## The minimum direct gap, electron affinity and ionisation energy of films that contain hafnium

The table covers 7 films that contain hafnium. Its columns give the minimum direct gap, electron affinity and ionisation energy, as calculated with LDA in GPAW 26.7.0. Before the calculations, all structures were relaxed with r2SCAN.

\begin{tabular}{lrrrrr}
\hline
crystal & crystal structure & film & minimum direct gap (eV) & electron affinity (eV) & ionisation energy (eV) \\
\hline
HfO2(100) & rutile & 12.0 Å & 3.95 & 4.1 & 7.99 \\
MgHf2O5(010) & Cmcm & 10.3 Å & 3.39 & 4.0 & 7.36 \\
ZrHfO4(010) & Pmmn & 5.4 Å & 2.38 & 2.8 & 5.14 \\
HfSnO4(100) & Cmmm & 10.2 Å & 1.17 & 6.5 & 7.59 \\
HfSnS4(110) & Imma & 5.2 Å & 1.09 & 5.1 & 6.05 \\
HfTiSe4(010) & P2\_1/m & 7.7 Å & 0.83 & 5.4 & 6.18 \\
ZrHfC2(10-10) & R-3m & 3.8 Å & 0.41 & 3.6 & 3.92 \\
\hline
\end{tabular}

Most crystals with a larger minimum direct gap also show a higher ionisation energy. ZrHfO4(010) and HfTiSe4(010) are an exception. ZrHfO4(010) has the larger minimum direct gap (2.38 eV against 0.83 eV). Yet its ionisation energy is lower, at 5.14 eV against 6.18 eV. HfO2(100) has the highest ionisation energy in the table (7.99 eV). The lowest belongs to ZrHfC2(10-10) (3.92 eV). The 4 crystals that contain oxygen have a mean ionisation energy of 7.02 eV. The others have a mean of 5.38 eV.